## Tabulated shear modulus, elastic constant C13 and birefringence for crystals of four elements

Here we turn to 7 crystals of four elements. Their shear modulus, elastic constant C13 and birefringence, as listed in the table, come from calculations with PBEsol performed in the unnamed code.

```
crystal             shear modulus (GPa)  C13 (GPa)  birefringence, extraordinary less ordinary index
LiTaCu2Se4 (P-42m)                   13        4.6                                             −0.43
LiGaSnS4 (I-4)                       16       26.5                                              0.11
CuSeCN (P6_3mc)                      15       31.9                                              0.44
Mg4CdSe2S3 (R3m)                     17       38.3                                             −0.01
Mg2AlAgSe4 (I-42m)                   16       46.7                                             −0.06
SrGa2Ge2O8 (P-3)                     30       56.2                                              0.00
Sc2AlGaO6 (P-6m2)                    95      143.5                                             −0.06
```

At the upper end of the shear modulus values stands Sc2AlGaO6 with 95 GPa. The lower end is held by LiTaCu2Se4, with 13 GPa. Broadly speaking, elastic constant C13 and shear modulus move together: the crystals whose elastic constant C13 is higher mostly show a higher shear modulus. Counter to this trend, the elastic constant C13 of CuSeCN (31.9 GPa) is higher than that of LiGaSnS4 (26.5 GPa), and yet the shear modulus of CuSeCN (15 GPa) is lower than that of LiGaSnS4 (16 GPa). Taken together, the 4 crystals that contain selenium reach a mean shear modulus of 15 GPa. For the remaining crystals the mean is 47 GPa.